# Results for point defects in crystals that contain silicon: change in volume per atom, distance to the site's neighbours and density of states near the Fermi level

For 12 point defects in crystals that contain silicon, the change in volume per atom, distance to the site's neighbours and density of states near the Fermi level were calculated in the unnamed code at the r2SCAN level and are listed in the table.

```
crystal        crystal structure                      defect  change in volume (%)  mean distance to neighbours (Å)  DOS within 0.4 eV of the Fermi level (states/eV per atom)
PtSi                        Pnma                    6.25% Cu                -0.663                            2.630                                                       0.25
MoSi2                     I4/mmm  Ta-doped, cell of 27 atoms                 0.915                            2.630                                                       0.17
SiGeSn2                     P3m1  Sb-doped, cell of 32 atoms                 2.292                            2.838                                                       0.18
WSi2                      I4/mmm  Na-doped, cell of 48 atoms                 0.971                            2.666                                                       0.12
Ti5Si3                  P6_3/mcm  Sb-doped, cell of 48 atoms                 1.250                            2.807                                                       0.66
TiSi2                       Fddd  Bi-doped, cell of 36 atoms                 4.294                            2.932                                                       0.37
Zr5Si3                  P6_3/mcm  Ga-doped, cell of 32 atoms                 0.448                            2.953                                                       0.48
NbSiC2                      P3m1  Ta-doped, cell of 32 atoms                -0.030                            2.059                                                       0.24
Ti3VSi2Ge2                  Pmmm  Sn-doped, cell of 32 atoms                 1.560                            2.844                                                       0.60
ZrHf4Ti2IrSi8                 Pm                      25% Na                 1.199                            2.754                                                       0.36
ZnSiAs2                      R3m                    14.3% Ga                 0.461                            2.434                                                       0.15
YSi2                    I4_1/amd  Zr-doped, cell of 30 atoms                -1.298                            3.021                                                       0.41
```

The distance to the site's neighbours mostly follows the density of states near the Fermi level. A crystal whose density of states near the Fermi level is higher usually also has a larger distance to the site's neighbours. The tendency does not hold for Ta-doped NbSiC2 and Na-doped WSi2. With a density of states near the Fermi level of 0.24 states/eV per atom against 0.12 states/eV per atom, Ta-doped NbSiC2 still has a distance to the site's neighbours of 2.059 Å, which is smaller than the 2.666 Å of Na-doped WSi2. The distance to the site's neighbours is largest for Zr-doped YSi2 and smallest for Ta-doped NbSiC2, with values of 3.021 Å and 2.059 Å.